Calculated Young's modulus, minimum optical phonon frequency and Poisson's ratio for crystals of space group Cmmm that contain ruthenium

The table summarizes the Young's modulus, minimum optical phonon frequency and Poisson's ratio computed for 11 crystals of space group Cmmm that contain ruthenium, using the PBEsol method as implemented in the unnamed plane-wave code.

| crystal | Young's modulus (GPa) | min. optical phonon at Γ (cm⁻¹) | Poisson's ratio |
|---|---|---|---|
| NbRuO4 | 215.3 | -184.83 | 0.36 |
| Pd2Ru3Si3Ge2 | 170.0 | 23.36 | 0.37 |
| CuRuMo2 | 294.9 | 69.61 | 0.32 |
| Ta2CuRu | 202.6 | 89.26 | 0.36 |
| Nb2CuRu | 170.3 | 105.94 | 0.37 |
| Al3PtRu2 | 308.9 | 111.43 | 0.26 |
| TiAl5Ru6 | 282.4 | 113.90 | 0.29 |
| Al7Ru | 108.2 | 119.75 | 0.34 |
| Al3CuRu2 | 262.6 | 132.72 | 0.27 |
| V5Ru | 183.9 | 155.58 | 0.37 |
| IrRuO4 | 279.1 | 189.43 | 0.34 |

A broad inverse correlation between Young's modulus and Poisson's ratio is observed, with a higher Young's modulus mostly going together with a lower Poisson's ratio. This tendency is not followed by V5Ru and Al7Ru. Although the Young's modulus of V5Ru is higher (183.9 GPa against 108.2 GPa), its Poisson's ratio of 0.37 is higher than the 0.34 of Al7Ru. A mean Poisson's ratio of 0.29 is found for the 4 crystals that contain aluminium, and of 0.36 for the others. By convention, imaginary phonon frequencies are shown as negative numbers in the table. Any such frequency implies that the structure is not stable in its present form.